**Computed maximum atomic spin moment and maximum gap near the Fermi level for a set of gallium vacancies**

For 10 gallium vacancies, the maximum atomic spin moment and maximum gap near the Fermi level were computed with PBE using Quantum ESPRESSO 7.5, and the results are collected in the following table.

| crystal | crystal structure | defect | max. spin moment of an atom (μB) | max. gap near the Fermi level (eV) |
|---|---|---|---|---|
| GaInN2 | Pmc2_1 | Ga vacancy, cell of 31 atoms | 0.49 | 0.230 |
| GaInCu2O4 | Pmma | Ga vacancy, cell of 31 atoms | 0.24 | 0.282 |
| Ga3InN4 | Pm | Ga vacancy (site 3 of 3), cell of 31 atoms | 0.46 | 0.651 |
| AlGa5N6 | Cm | Ga vacancy (site 4 of 5), cell of 35 atoms | 0.45 | 1.333 |
| Ga3AlN4 | P-43m | Ga vacancy, cell of 31 atoms | 0.45 | 1.370 |
| Ga4GeO8 | C2/m | Ga vacancy (6-fold site), cell of 25 atoms | 0.56 | 1.914 |
| AlGa2InO6 | R3 | Ga vacancy (site 1 of 2), cell of 39 atoms | 0.36 | 2.296 |
| GaAl3N4 | Pm | Ga vacancy, cell of 31 atoms | 0.45 | 2.600 |
| ScGa3O6 | R3 | Ga vacancy (site 3 of 3), cell of 39 atoms | 0.44 | 2.752 |
| Ga2SiO5 | Pnma | Ga vacancy (6-fold site), cell of 31 atoms | 0.50 | 2.829 |

Within this set, the maximum atomic spin moment cannot be inferred from the maximum gap near the Fermi level in any clear way. For the subset of 4 crystals that contain indium, the average maximum gap near the Fermi level amounts to 0.865 eV, whereas the other crystals average 2.133 eV.